**Young's modulus and volume per atom for a set of crystals of space group C2/m that contain phosphorus**

The table below lists the Young's modulus and volume per atom of 14 crystals of space group C2/m that contain phosphorus, calculated with PET-OMAD-S in UPET. No calculation is needed for the mean atomic mass, which is fixed by the formula of each crystal.

```
crystal     Young's modulus (GPa)  mean atomic mass (u)  volume per atom (Å³)
Sc5PN4                      265.0                 31.18                12.495
TaP2                        251.5                 80.97                15.566
NbP2                        221.8                 51.62                15.639
BaSrPd4P4                   126.4                 77.45                17.775
LaAg2PS4                     65.8                 64.23                19.169
CaAsP2                       75.1                 44.24                20.279
Sb2PS2                       60.7                 67.72                22.319
BaSr3Li4P4                   77.5                 45.99                22.359
SrCaCd4P4                    85.6                 70.12                22.414
Mg6SbAsP2                    75.0                 40.45                23.347
Ba3SrLi4P4                   71.0                 54.27                23.986
K4Ag2AsP                     32.0                 59.75                28.077
Ca6AsP2I3                    50.6                 63.17                28.950
Ca6As2PI3                    49.2                 66.83                29.367
```

Where a crystal has a larger volume per atom than another, its Young's modulus is in most cases lower. A counterexample is given by SrCaCd4P4 and LaAg2PS4. Although SrCaCd4P4 has the larger volume per atom (22.414 Å³ against 19.169 Å³), a higher Young's modulus is obtained for it (85.6 GPa against 65.8 GPa). Likewise, for Mg6SbAsP2 and Sb2PS2 the volume per atom is larger for Mg6SbAsP2 (23.347 Å³ against 22.319 Å³), while the Young's modulus of Mg6SbAsP2 is higher (75.0 GPa against 60.7 GPa). Of the crystals listed, 5 contain arsenic. Their mean Young's modulus is 56.4 GPa, against 136.1 GPa for the remainder. The lowest Young's modulus is obtained for K4Ag2AsP (32.0 GPa) and the highest Young's modulus for Sc5PN4 (265.0 GPa).